Using the unnamed code with PBE, we computed the density of states near the Fermi level, mean nearest-neighbour distance and work function of 17 films with (010) faces. The table gives the values.

| crystal | crystal structure | film | DOS within 0.2 eV of the Fermi level (states/eV per atom) | mean nearest-neighbour distance (Å) | work function (eV) |
|---|---|---|---|---|---|
| CsYAg8(010) | C2/m | 4.7 Å | 0.5 | 2.9106 | 3.52 |
| ZrTi7N4(010) | Amm2 | 7.0 Å | 0.9 | 2.0448 | 3.56 |
| Ti3CoPd2Ge3(010) | Amm2 | 5.7 Å | 1.0 | 2.5372 | 3.93 |
| HfNbN2(010) | C2/m | 7.7 Å | 0.6 | 2.1260 | 3.96 |
| Nb3WSi8(010) | Immm | 8.1 Å | 0.4 | 2.5455 | 4.22 |
| Al2NiCu(010) | Cm | 8.7 Å | 0.4 | 2.4577 | 4.37 |
| W2MoN3(010) | Cm | 5.7 Å | 0.4 | 2.0919 | 4.42 |
| GaCoCuAs(010) | Pmn2_1 | 17.3 Å | 0.5 | 2.3824 | 4.43 |
| HfVSi4(010) | Amm2 | 8.9 Å | 0.5 | 2.4898 | 4.45 |
| W2MoSi6(010) | Fmmm | 7.9 Å | 0.6 | 2.5489 | 4.48 |
| TiNbGe4(010) | Amm2 | 3.7 Å | 0.7 | 2.6205 | 4.51 |
| TiW2(010) | Cmmm | 13.5 Å | 1.1 | 2.6962 | 4.55 |
| VNiPt(010) | Imm2 | 9.1 Å | 1.3 | 2.5261 | 4.56 |
| NiPdSiGe(010) | P2_1/m | 3.4 Å | 0.5 | 2.2834 | 4.62 |
| Nb2Se3(010) | P2_1/m | 3.4 Å | 1.1 | 2.5235 | 4.64 |
| CoNiGe2(010) | Pmn2_1 | 16.0 Å | 0.7 | 2.3546 | 4.64 |
| WMoSi2Ge2(010) | Cm | 9.8 Å | 0.6 | 2.6044 | 4.75 |

Sorting the crystals by mean nearest-neighbour distance did not bring the density of states near the Fermi level into any clear order. The mean nearest-neighbour distance was largest for CsYAg8(010) (2.9106 Å) and smallest for ZrTi7N4(010) (2.0448 Å). W2MoSi6(010) and Nb2Se3(010) had nearly the same mean nearest-neighbour distance (2.5489 Å and 2.5235 Å) but clearly different densities of states near the Fermi level (0.6 states/eV per atom and 1.1 states/eV per atom).